### Minimum direct gap, ionisation energy and electron affinity of films that contain oxygen

8 films that contain oxygen with their minimum direct gap, ionisation energy and electron affinity, calculated with HSEsol in VASP 6.6.1. Before these calculations, all structures were relaxed with HSE06.

| crystal | crystal structure | film | minimum direct gap (eV) | ionisation energy (eV) | electron affinity (eV) |
|---|---|---|---|---|---|
| SiO2(110) | rutile | 8.9 Å | 5.57 | 9.0 | 3.463 |
| CaAl2O4(010) | P2_1/m | 9.4 Å | 5.42 | 6.4 | 1.006 |
| GaSiO3(10-10) | P-31m | 8.1 Å | 4.50 | 8.2 | 3.742 |
| NbAlO4(010) | P2_12_12 | 7.4 Å | 3.85 | 7.5 | 3.691 |
| ZnAlNO(100) | Pca2_1 | 13.7 Å | 3.03 | 6.3 | 3.291 |
| TaNO(100) | P2_1/c | 14.7 Å | 2.66 | 7.6 | 4.990 |
| Ga2O3(010) | Pbcn | 7.5 Å | 2.59 | 7.7 | 5.106 |
| SnO2(101) | rutile | 8.0 Å | 2.21 | 8.3 | 6.100 |

Where electron affinity is larger, minimum direct gap is mostly smaller. Against the trend, GaSiO3(10-10) has a larger electron affinity than ZnAlNO(100), 3.742 eV against 3.291 eV, while its minimum direct gap of 4.50 eV is larger than the 3.03 eV of ZnAlNO(100). SnO2(101) has the largest electron affinity (6.100 eV), and CaAl2O4(010) has the smallest electron affinity (1.006 eV).